Elastic constant C13, Young's modulus, elastic constant C33 and volume per atom of crystals of two elements

For 9 crystals of two elements, the elastic constant C13, Young's modulus, elastic constant C33 and volume per atom given here were calculated with Stillinger-Weber, using LAMMPS.

| crystal | structure | C13 (GPa) | Young's modulus (GPa) | C33 (GPa) | volume per atom (Å³) |
|---|---|---|---|---|---|
| CdTe | P6_422 | 39.59 | 24 | 73 | 32.06 |
| ZnTe | wurtzite | 35.94 | 53 | 82 | 28.39 |
| HgSe | wurtzite | 36.44 | 50 | 82 | 28.15 |
| CdSe | wurtzite | 29.65 | 79 | 101 | 27.68 |
| ZnSe | R3m | 42.39 | 71 | 103 | 22.77 |
| ZnSe | P6_3mc | 42.39 | 71 | 103 | 22.77 |
| HgS | wurtzite | 49.01 | 65 | 108 | 25.13 |
| ZnS | wurtzite | 63.22 | 61 | 112 | 19.75 |
| CdS | wurtzite | 30.01 | 102 | 123 | 24.83 |

The volume per atom ranges from 19.75 Å³ for ZnS to 32.06 Å³ for CdTe. In general, the elastic constant C33 tends to be lower where the volume per atom is larger, though not in every case. For HgS (volume per atom 25.13 Å³, elastic constant C33 108 GPa) and ZnSe (R3m) (volume per atom 22.77 Å³, elastic constant C33 103 GPa), the tendency fails: the larger volume per atom belongs to HgS, yet its elastic constant C33 is higher.